# Crystals of space group Fm-3m that contain niobium, calculated minimum optical phonon frequency, transverse speed of sound and shear modulus

Below are minimum optical phonon frequency, transverse speed of sound and shear modulus of 6 crystals of space group Fm-3m that contain niobium. All values were calculated in GPAW 26.7.0 with PBEsol.

```
crystal,min. optical phonon at Γ (cm⁻¹),transverse speed of sound (km/s),shear modulus (GPa)
TaNb3,144.42,2.02,44.38
Ta3Nb,128.15,2.08,64.45
Ba2TiNbO6,125.27,4.07,107.29
K2NbBiO6,79.43,4.10,98.72
K2NbSbO6,143.24,4.82,120.04
Ca2NbAlO6,-196.47,4.98,108.57
```

Of all entries, TaNb3 has the highest minimum optical phonon frequency and Ca2NbAlO6 the lowest minimum optical phonon frequency, at 144.42 cm⁻¹ and -196.47 cm⁻¹. A higher minimum optical phonon frequency tends to go with a lower transverse speed of sound, with some exceptions. Compared with Ba2TiNbO6, K2NbSbO6 has the higher minimum optical phonon frequency (143.24 cm⁻¹ against 125.27 cm⁻¹), yet its transverse speed of sound of 4.82 km/s is higher than the 4.07 km/s of Ba2TiNbO6. Although TaNb3 and K2NbSbO6 have almost equal minimum optical phonon frequency (144.42 cm⁻¹, 143.24 cm⁻¹), the transverse speed of sound is 2.02 km/s for TaNb3 and 4.82 km/s for K2NbSbO6. A negative phonon frequency in the table marks an imaginary mode, which means that the structure is not stable as given.